# Crystals of two elements and their computed density of states near the Fermi level and degree of spin polarisation near the Fermi level

Here we have 11 crystals of two elements. Their density of states near the Fermi level and degree of spin polarisation near the Fermi level were computed with vdW-DF-C09, using SIESTA. Before these calculations, the crystal structures were relaxed with a different method, PBEsol.

```
crystal   structure  DOS within 0.2 eV of the Fermi level (states/eV per atom)  degree of spin polarisation (%)
VO2        I4_1/amd                                                      0.619                               95
Co2Pd        I4/mcm                                                      1.231                               77
Co3Au    Cu3Au type                                                      1.112                               76
YCo5         P6/mmm                                                      1.652                               69
FeNi3    Cu3Au type                                                      0.745                               58
FeGe         P6/mmm                                                      0.770                               55
FeNi           C2/m                                                      0.863                               54
Co2Rh        I4/mcm                                                      1.294                               34
CoRh3          Cmmm                                                      1.768                               33
MnO       rock salt                                                      0.533                               28
CoMo3         Pm-3n                                                      1.252                               20
```

The highest degree of spin polarisation near the Fermi level in the table belongs to VO2 (95 %), the lowest to CoMo3 (20 %). In this table, the degree of spin polarisation near the Fermi level and the density of states near the Fermi level show no clear relation to each other.